We used VASP with TPSS to calculate the effective hole mass and effective electron mass of 8 crystals that contain niobium. The table shows what came out. All crystal structures come from an earlier relaxation with PBEsol. The mean atomic mass in the table is not a calculated result, since it follows directly from the formula.

```
crystal          mean atomic mass (u)  hole mass (mₑ)  electron mass (mₑ)
TaNbBi2O8 (Pm)                  68.32           1.574                1.10
KLiNb2O6 (R32)                  32.78           1.964                0.49
NbBiO4 (Pmn2_1)                 60.98           1.423                1.05
Li2NbBiO6 (R-3)                 41.18           1.958                0.68
La2TaNbO8 (P2)                  56.64           1.899                2.26
LaLuTaNbO8 (P2)                 59.64           1.910                2.52
Li2TaNbO6 (R-3)                 38.37           1.686                0.62
Lu2TaNbO8 (P2)                  62.65           1.713                4.23
```

The effective electron mass ranges from 0.49 mₑ for KLiNb2O6 up to 4.23 mₑ for Lu2TaNbO8. Most of the time, the crystals whose mean atomic mass is higher are also the ones whose effective electron mass is larger. This does not hold for TaNbBi2O8 and LaLuTaNbO8, though: the mean atomic mass of TaNbBi2O8 is higher (68.32 u compared with 59.64 u), yet its effective electron mass is smaller than that of LaLuTaNbO8 (1.10 mₑ compared with 2.52 mₑ). For the 3 crystals in the table that contain lithium, the mean effective electron mass comes to 0.60 mₑ. For all the others it is 2.23 mₑ.